Below are the density and maximum zone-centre phonon frequency without LO shift of 17 crystals that contain germanium. The calculations used PET-OMat-S as implemented in UPET. The mean atomic mass was obtained from the formula and is not an output of the runs.

```
crystal,structure,density (g/cm³),"max. phonon at Γ, no LO shift (cm⁻¹)",mean atomic mass (u)
NiPd2PtGe2,P-6m2,11.479,257,102
Ta3NbGe4,Pmmm,10.504,253,116
Co6SiGe,P4/mmm,8.591,311,57
Co2PtGe6,Immm,8.515,235,83
HfCo6Si3Ge3,P-6m2,8.487,443,64
CoNi2RuGe4,Pm,8.465,279,71
GePb2C,P6_3mc,7.928,404,125
CoNiSi2Ge2,R3m,6.242,327,53
Zr3Ge3N8,R-3m,5.870,805,43
Ge3Sn3N8,P-6,5.552,810,49
Ce2Al2SiGe,Imm2,5.518,430,72
Ti3MoSi3Ge,Pm,5.464,438,50
Ge3Sn,P-6m2,5.169,257,84
Si6Ge7Pb2C,P3m1,5.040,690,69
Si4GeC5,P3m1,3.762,903,25
CaGeN2,R-3m,3.228,931,35
TiGe2O6,C222,2.943,978,32
```

Compared pair by pair, the crystal whose maximum zone-centre phonon frequency without LO shift is higher usually has the lower mean atomic mass. GePb2C and Co2PtGe6 run counter to this tendency. The maximum zone-centre phonon frequency without LO shift of GePb2C (404 cm⁻¹) exceeds that of Co2PtGe6 (235 cm⁻¹), whereas the mean atomic mass of GePb2C (125 u) is higher than that of Co2PtGe6 (83 u). The maximum zone-centre phonon frequency without LO shift ranges from 235 cm⁻¹ for Co2PtGe6 to 978 cm⁻¹ for TiGe2O6. The mean maximum zone-centre phonon frequency without LO shift is 849 cm⁻¹ among the 3 crystals that contain nitrogen and 443 cm⁻¹ among the rest.